For 10 crystals of space group R3, Poisson's ratio and formation energy were computed. The method was SevenNet-0, and the program was SevenNet 0.13.0. The table shows the results.

| crystal | Poisson's ratio | formation energy (eV/atom) |
|---|---|---|
| LuYSc2O6 | 0.276 | -3.530 |
| Sc2AlInO6 | 0.315 | -2.896 |
| LuAl2GaO6 | 0.299 | -2.866 |
| Sc2GaInO6 | 0.326 | -2.619 |
| MgHfZnSnO6 | 0.302 | -2.390 |
| YGa3O6 | 0.334 | -2.240 |
| MgZn5O6 | 0.360 | -1.672 |
| NaTa2Ag3Sb2O12 | 0.312 | -1.651 |
| ScGa2InS6 | 0.371 | -0.822 |
| Ga5InSb6 | 0.334 | -0.131 |

The formation energy is highest for Ga5InSb6 (-0.131 eV/atom) and lowest for LuYSc2O6 (-3.530 eV/atom). Sorted by formation energy, the crystals show a mostly rising Poisson's ratio. A crystal with a higher formation energy usually has a higher Poisson's ratio. MgHfZnSnO6 and Sc2AlInO6 break the trend. The formation energy is higher for MgHfZnSnO6 (-2.390 eV/atom) than for Sc2AlInO6 (-2.896 eV/atom). The Poisson's ratio is lower for MgHfZnSnO6 (0.302) than for Sc2AlInO6 (0.315). NaTa2Ag3Sb2O12 and Sc2GaInO6 form a further exception. NaTa2Ag3Sb2O12 has the higher formation energy (-1.651 eV/atom, with -2.619 eV/atom for Sc2GaInO6). Its Poisson's ratio is nevertheless lower (0.312, with 0.326 for Sc2GaInO6).